### The maximum gap near the Fermi level and maximum atomic spin moment of point defects in crystals that contain strontium from calculation

The table below gives the maximum gap near the Fermi level and maximum atomic spin moment for 7 point defects in crystals that contain strontium, all of them calculated with PBE in CP2K. The structures used here had been relaxed with r2SCAN in advance.

```
crystal     crystal structure                                      defect  max. gap near the Fermi level (eV)  max. spin moment of an atom (μB)
BaSrHf2O6                Cmmm                                      25% Fe                               0.900                              3.87
BaSr2Ti3O9              P-3m1  Ti vacancy (site 1 of 2), cell of 29 atoms                               1.265                              0.68
SrCl2                fluorite                  Ag-doped, cell of 24 atoms                               3.956                              0.20
SrCaO2                   R-3m                   P-doped, cell of 28 atoms                               1.964                              0.78
Sr2ZnMoO6                I4/m                Sr vacancy, cell of 29 atoms                               2.327                              0.00
SrHfFe2O6                  R3                Sr vacancy, cell of 39 atoms                               0.529                              4.33
SrSnB2O6                  R-3                  Bi-doped, cell of 40 atoms                               2.575                              0.30
```

Of the crystals in the table, the Sr vacancy in SrHfFe2O6 has the largest maximum atomic spin moment, 4.33 μB, and the Sr vacancy in Sr2ZnMoO6 has the smallest, 0.00 μB. The maximum gap near the Fermi level and the maximum atomic spin moment broadly run against each other in this table. A larger maximum gap near the Fermi level usually comes with a smaller maximum atomic spin moment. The trend breaks down for Ag-doped SrCl2 relative to the Sr vacancy in Sr2ZnMoO6. Its maximum gap near the Fermi level is larger, at 3.956 eV against 2.327 eV, but its maximum atomic spin moment is larger, at 0.20 μB against 0.00 μB.